We calculate the Fermi velocities of 12 crystals of two elements with LDA (VWN) in FLEUR and collect the values in the table below. The structures come from a prior relaxation with PBEsol. Unlike the other columns, the mean atomic mass follows directly from the formula.

```
crystal   structure  mean Fermi velocity (×10⁵ m/s)  mean atomic mass (u)
SnAs      rock salt                          14.302                    97
MgTl      CsCl type                          12.887                   114
SnH        P4_2/mmc                          12.177                    60
MgZn          Fd-3m                          11.866                    45
MgPb           Pmma                          11.279                   116
CoSi2      fluorite                           7.546                    38
In2Ni         P-3m1                           6.240                    96
MoSb        WC type                           5.215                   109
LaBi      rock salt                           4.967                   174
TiZn3    Cu3Au type                           3.555                    61
MnFe2     CdI2 type                           2.937                    56
TiBi      NiAs type                           2.166                   128
```

The mean atomic mass and the Fermi velocity show no clear relation in this table. Nearly equal mean atomic masses, 97 u for SnAs and 96 u for In2Ni, come with Fermi velocities that differ clearly, 14.302 ×10⁵ m/s and 6.240 ×10⁵ m/s.